## Change in volume per atom and distance to the site's neighbours of gallium-doped crystals that contain oxygen

The entries in the table are the change in volume per atom and distance to the site's neighbours of 15 gallium-doped crystals that contain oxygen, computed with PBE in VASP 6.6.1.

```
crystal     crystal structure                                                               defect  change in volume (%)  mean distance to neighbours (Å)
Si3GeO8                    P1                                           Ga-doped, cell of 24 atoms                   2.3                           1.8387
Mg5Zn3O8                 C2/m                                           Ga-doped, cell of 32 atoms                   1.6                           2.0967
Mg3Zn2O5                 R-3m                                           Ga-doped, cell of 40 atoms                   1.6                           2.0918
AlCuO2               P6_3/mmc                                           Ga-doped, cell of 32 atoms                   1.4                           1.9917
NiO                      R-3m                                           Ga-doped, cell of 28 atoms                   1.3                           2.0379
Li2Al3AgO6               C2/m                                           Ga-doped, cell of 36 atoms                   1.2                           2.0190
AlCuSn2O6                  R3                                           Ga-doped, cell of 40 atoms                   1.2                           2.0442
MgZn4O5                   R3m                                           Ga-doped, cell of 30 atoms                   0.7                           1.9191
Mg2Zn5O7                  R3m                                           Ga-doped, cell of 42 atoms                   0.6                           1.9199
CaCdO2                 P4/mmm  Ga-doped, +3.6% biaxial strain in the (001) plane, cell of 32 atoms                  −0.6                           2.1420
Ba2HfTiO6               Fm-3m                                           Ga-doped, cell of 40 atoms                  −1.0                           2.0855
AlInCdO4                 Imma                                           Ga-doped, cell of 28 atoms                  −1.2                           1.9774
BaSrZrTiO6              F-43m                                           Ga-doped, cell of 40 atoms                  −1.5                           2.0637
In2CdO4                spinel                                           Ga-doped, cell of 28 atoms                  −1.6                           1.9742
GeSn3O8                  Pmmm                                           Ga-doped, cell of 24 atoms                  −2.0                           1.9976
```

Between the distance to the site's neighbours and the change in volume per atom there is no clear relation in this table. Taking the 3 crystals that contain cadmium as one group and the rest as another, the mean change in volume per atom comes to −1.1 % and 0.6 %. The largest change in volume per atom in the table belongs to Ga-doped Si3GeO8 (2.3 %), the smallest to Ga-doped GeSn3O8 (−2.0 %).